The maximum gap near the Fermi level and change in volume per atom of 11 point defects in crystals that contain nitrogen were computed with PBEsol in Quantum ESPRESSO 7.5. The table collects the results.

| crystal | crystal structure | defect | max. gap near the Fermi level (eV) | change in volume (%) |
|---|---|---|---|---|
| Sc4InN5 | R-3m | 6.67% O | 0.55 | -0.32 |
| Al2GaN3 | P3m1 | S-doped, cell of 24 atoms | 1.77 | 5.57 |
| Sc5AlN6 | P2/m | O-doped, cell of 24 atoms | 0.22 | -0.52 |
| Sc3AlIn2N6 | Cm | 8.33% O | 1.31 | -0.09 |
| YScInN3 | C2/m | 25% Cd | 1.18 | 0.43 |
| YScAlN3 | P3m1 | Ge-doped, cell of 24 atoms | 0.22 | -0.15 |
| SrZnNF | P4/nmm | 12.5% La | 1.34 | 0.54 |
| AlGa2N3 | Cmc2_1 | Pb-doped, cell of 24 atoms | 1.36 | 5.75 |
| InAlN2 | R3m | 25% C | 0.30 | 3.26 |
| Sc2Al2InN5 | R-3m | 12.5% Zr | 1.24 | 0.45 |
| BN | wurtzite | 12.5% C | 3.91 | 1.72 |

In general, a larger change in volume per atom goes with a larger maximum gap near the Fermi level, with some exceptions. An exception is InAlN2 with 25% C. Its change in volume per atom is larger than that of Sc3AlIn2N6 with 8.33% O (3.26 % against -0.09 %), but its maximum gap near the Fermi level is smaller: 0.30 eV against 1.31 eV. Pb-doped AlGa2N3 and BN with 12.5% C are also an exception. Pb-doped AlGa2N3 has the larger change in volume per atom (5.75 % against 1.72 %), yet its maximum gap near the Fermi level is smaller (1.36 eV against 3.91 eV). For the 6 crystals that contain scandium, the mean maximum gap near the Fermi level is 0.79 eV, against 1.74 eV for the rest.